**Ionisation energy and electron affinity of films with (11-20) faces**

This entry covers 16 films with (11-20) faces. Their ionisation energy and electron affinity were calculated with LDA, using VASP 6.6.1. The crystal structures had been relaxed with PBEsol before these calculations.

| crystal | crystal structure | film | ionisation energy (eV) | electron affinity (eV) |
|---|---|---|---|---|
| ScAlN2(11-20) | P3m1 | 8.3 Å | 4.60 | 2.464 |
| SiGe(11-20) | R-3m | 3.9 Å, H-capped | 5.12 | 3.082 |
| AlBN2(11-20) | P3m1 | 4.3 Å | 5.23 | 3.442 |
| Ge(11-20) | P6_3/mmc | 10.0 Å, H-capped | 4.59 | 3.576 |
| SiGe2Sn(11-20) | R3m | 6.2 Å, H-capped | 4.81 | 3.630 |
| AlGaSbAs(11-20) | P3m1 | 4.2 Å | 5.61 | 4.064 |
| In2TeC(11-20) | R3m | 3.9 Å | 5.24 | 4.198 |
| GaAlAs2(11-20) | P3m1 | 16.0 Å | 5.30 | 4.280 |
| SnGeSiC(11-20) | P3m1 | 7.4 Å | 4.78 | 4.532 |
| AlBSbAs(11-20) | P3m1 | 3.8 Å | 5.27 | 4.553 |
| Si2GeC(11-20) | P3m1 | 6.8 Å | 4.65 | 4.574 |
| ScGaHgO4(11-20) | R3m | 5.0 Å | 7.05 | 4.678 |
| Al3AsP2(11-20) | P3m1 | 9.8 Å | 5.72 | 4.905 |
| AlGaInAs3(11-20) | P3m1 | 6.2 Å | 5.31 | 5.013 |
| ZnGeN2(11-20) | R3m | 6.4 Å | 5.93 | 5.144 |
| MgGeSe3(11-20) | R3c | 13.2 Å | 6.11 | 5.600 |

The ionisation energy is highest for ScGaHgO4(11-20), with 7.05 eV. It is lowest for Ge(11-20), with 4.59 eV. Crystals with a higher ionisation energy mostly have a larger electron affinity as well. The tendency has exceptions. AlGaSbAs(11-20) has a higher ionisation energy than Si2GeC(11-20), at 5.61 eV against 4.65 eV. Yet its electron affinity is smaller, at 4.064 eV against 4.574 eV. Split the table into the 4 crystals that contain silicon and the rest. The mean ionisation energy is 4.84 eV for the first group and 5.50 eV for the second.